The table covers 13 crystals of three elements. For each one it lists the effective electron mass, effective hole mass and band gap, as calculated in CP2K 2026.2 with PBE+D3(BJ).

```
crystal,electron mass (mₑ),hole mass (mₑ),band gap (eV)
Sr2SeO (R-3m),0.4,0.511,1.88
K3TeF (Pm-3m),0.3,0.678,2.52
GaInSe2 (R3m),0.1,0.118,0.32
MgZn4O5 (R3m),0.2,0.547,0.94
Cs3I2Br (C2/m),0.3,1.190,3.80
LaAlTe3 (P3m1),0.2,0.446,0.38
SnSiO4 (P2),0.5,6.468,2.10
Cd6SeS5 (P-4m2),0.1,0.282,0.93
ZnPbO2 (P4/nmm),0.2,0.768,0.42
Rb3Na2Br5 (I4/mmm),0.4,1.542,3.74
Si2SnC (Pmn2_1),0.3,0.244,0.44
SnSeS (Cm),0.4,0.594,0.56
MgHgS2 (P-4m2),0.1,0.343,1.09
```

Of all the crystals listed, Cs3I2Br has the largest band gap (3.80 eV) and GaInSe2 the smallest (0.32 eV). As a rule, the crystals with a larger effective hole mass also have a larger band gap, though the rule is not strict. A counterexample is ZnPbO2, which has a larger effective hole mass than MgHgS2 (0.768 mₑ against 0.343 mₑ) and still a band gap that is smaller (0.42 eV against 1.09 eV).